**Properties of point defects in crystals that contain silicon: outward shift of the neighbours and density of states near the Fermi level**

For each of 11 point defects in crystals that contain silicon, the table records the outward shift of the neighbours and density of states near the Fermi level as calculated with r2SCAN in VASP 6.6.1.

```
crystal	crystal structure	defect	mean outward shift of neighbours (Å)	DOS within 0.4 eV of the Fermi level (states/eV per atom)
CoNiSi4	R-3m	Ni vacancy, cell of 23 atoms	-0.054	0.23
Ti3IrSi4	Pm	Ti vacancy (site 2 of 3), cell of 31 atoms	-0.110	0.47
LaNi2Si	R-3m	La vacancy, cell of 31 atoms	-0.007	0.65
W2Si3Ge	Amm2	Ge vacancy, cell of 35 atoms	-0.053	0.29
Si3C	R-3m	Si vacancy (next to 4 Si), cell of 31 atoms	-0.358	0.14
Si2GeSnC2	P3m1	Sn vacancy, cell of 23 atoms	0.118	0.24
SiGe2C	P-4m2	Ge-on-Si antisite, cell of 32 atoms	0.030	0.06
TiIrSi2	P2_1/m	Ti vacancy, cell of 31 atoms	-0.100	0.47
HfSi2	Cmcm	Si vacancy (next to 6 Hf and 2 Si), cell of 29 atoms	-0.053	0.22
Ti4Si3Ge	Fmmm	Ge vacancy, cell of 31 atoms	-0.049	0.64
TaW3Si8	P4/mmm	Si vacancy (next to 5 Si, 2 Ta and 3 W), cell of 23 atoms	-0.012	0.34
```

Within this set, knowing the density of states near the Fermi level of a crystal says little about its outward shift of the neighbours. The density of states near the Fermi level is highest for the La vacancy in LaNi2Si and lowest for the Ge-on-Si antisite in SiGe2C, the two values being 0.65 states/eV per atom and 0.06 states/eV per atom.